# Summary of distance to the site's neighbours and change in volume per atom for point defects in crystals that contain oxygen

Below are the distance to the site's neighbours and change in volume per atom of 9 point defects in crystals that contain oxygen. All values were calculated with revTPSS in VASP.

```
crystal	crystal structure	defect	mean distance to neighbours (Å)	change in volume (%)
ZnO	wurtzite	25% Al	1.8371	1.753
TiO2	Pnma	25% Sb	2.0475	5.792
Li4H8Br3ClO4	Pm	25% Ni	2.0565	-2.178
AlAgO2	P6_3/mmc	25% As	2.1303	5.685
NaNO3	R-3c	Zn-doped, cell of 40 atoms	2.1604	-3.928
Mg6ZnO7	R-3m	14.3% N	2.2103	1.875
Li2O	antifluorite	6.25% Cd	2.2636	12.552
SrSnO3	Imma	16.7% P	2.5066	15.030
BaSnO3	cubic perovskite	25% K	2.9716	-0.247
```

For change in volume per atom, the extremes were SrSnO3 with 16.7% P at 15.030 % and Zn-doped NaNO3 at -3.928 %. We saw no clear link between the distance to the site's neighbours and the change in volume per atom of these crystals. Although AlAgO2 with 25% As and Zn-doped NaNO3 were nearly equal in distance to the site's neighbours (2.1303 Å, 2.1604 Å), the change in volume per atom was 5.685 % for AlAgO2 with 25% As and -3.928 % for Zn-doped NaNO3.